Computed formation energy, density and volume per atom of crystals of four elements

Below are the formation energy, density and volume per atom of 6 crystals of four elements. These were computed, not measured. We used PET-MAD-S 1.6 as run in UPET 0.3.1. The mean atomic mass was not a result of the calculations. It followed from the formula. Not all of these crystals are known to be makeable. Some exist only as calculations.

| crystal | structure | formation energy (eV/atom) | mean atomic mass (u) | density (g/cm³) | volume per atom (Å³) |
|---|---|---|---|---|---|
| Al3B2AsN6 | P3m1 | -0.7545 | 21.8 | 3.87 | 9.4 |
| MgZn7Se2S6 | P3m1 | -1.0542 | 52.0 | 4.17 | 20.7 |
| Al2Ga3As2P3 | Imm2 | -0.5588 | 50.6 | 3.94 | 21.3 |
| AgHgAsS3 | Cc | -0.2156 | 79.9 | 5.82 | 22.8 |
| MgCdSi2As4 | I-4 | -0.3034 | 61.6 | 4.32 | 23.7 |
| GeSb2Te3Se | R3m | 0.0394 | 111.1 | 6.48 | 28.5 |

The highest density belonged to GeSb2Te3Se. It came to 6.48 g/cm³. The lowest belonged to Al3B2AsN6, at 3.87 g/cm³. We sorted the table by density and then by mean atomic mass. Both sorts gave the same order.